For 8 crystals of space group R3m, the table gives density and mean nearest-neighbour distance. Everything in it was computed with rev-vdW-DF2 in VASP.

| crystal | density (g/cm³) | mean nearest-neighbour distance (Å) |
|---|---|---|
| TaSe2 | 8.53 | 2.6062 |
| Bi3SbTe6 | 7.34 | 3.1052 |
| VInGeC | 6.63 | 2.3174 |
| ScAlIn2N4 | 6.54 | 2.2206 |
| Sn3C2 | 6.39 | 2.1918 |
| In2Se3 | 5.55 | 2.6206 |
| AlB4As5 | 4.75 | 2.1125 |
| ScCuH2F2 | 3.35 | 1.9201 |

- The largest mean nearest-neighbour distance here belongs to Bi3SbTe6, at 3.1052 Å. The smallest mean nearest-neighbour distance belongs to ScCuH2F2, at 1.9201 Å.
- As a rule, a larger mean nearest-neighbour distance goes along with a higher density in this table, though it doesn't hold for every pair.
- It doesn't hold for In2Se3 and VInGeC. With 2.6206 Å against 2.3174 Å, In2Se3 has the larger mean nearest-neighbour distance of the two, yet its density (5.55 g/cm³) is lower than that of VInGeC (6.63 g/cm³).
- TaSe2 and In2Se3 are practically tied on mean nearest-neighbour distance (2.6062 Å vs. 2.6206 Å), while the density differs clearly (8.53 g/cm³ vs. 5.55 g/cm³).